This record gives calculated volume per atom and density for 20 crystals of two elements. The calculations were run in VASP with PBE. The mean atomic mass was not a result of the calculations. It followed from the chemical formula.

```
crystal  structure  volume per atom (Å³)  density (g/cm³)  mean atomic mass (u)
Hg3P2         Pmmm                  31.3              7.0                 132.7
ZnS          I-43m                  25.7              3.1                  48.7
GeBr       WC type                  24.3              5.2                  76.3
TaPb2       I4/mmm                  23.6             14.0                 198.4
BeTe            P1                  22.7              5.0                  68.3
NaCl          Amm2                  21.5              2.3                  29.2
FeSi3    ReO3 type                  20.0              2.9                  35.0
Lu3F2        P-4m2                  19.9              9.4                 112.6
TiOs2     fluorite                  16.9             14.0                 142.8
Mg3O        I4/mmm                  16.8              2.2                  22.2
NaOs2           C2                  16.6             13.4                 134.5
Ta2Al5        R-3m                  16.6              7.1                  71.0
As3F         Fm-3m                  16.5              6.1                  60.9
GaW      CsCl type                  15.3             13.7                 126.8
Ta3N         P-3m1                  14.9             15.5                 139.2
CaO             P1                  14.2              3.3                  28.0
Cu3Mo2       P-3m1                  13.9              9.1                  76.5
TiFe     CsCl type                  12.9              6.7                  51.9
HfF2        I4/mmm                  12.6              9.5                  72.2
MgO           R-3m                   9.6              3.5                  20.2
```

Of all entries, Hg3P2 had the largest volume per atom (31.3 Å³) and MgO the smallest (9.6 Å³). Sorting the entries by mean atomic mass did not bring any order into the volume per atom. The 3 crystals that contain oxygen had a mean volume per atom of 13.5 Å³, the others one of 19.1 Å³. GeBr and Cu3Mo2 had nearly the same mean atomic mass (76.3 u and 76.5 u) but clearly different volume per atom: 24.3 Å³ against 13.9 Å³.

Volumes from PBE tended to be a little too large, so the densities came out slightly low.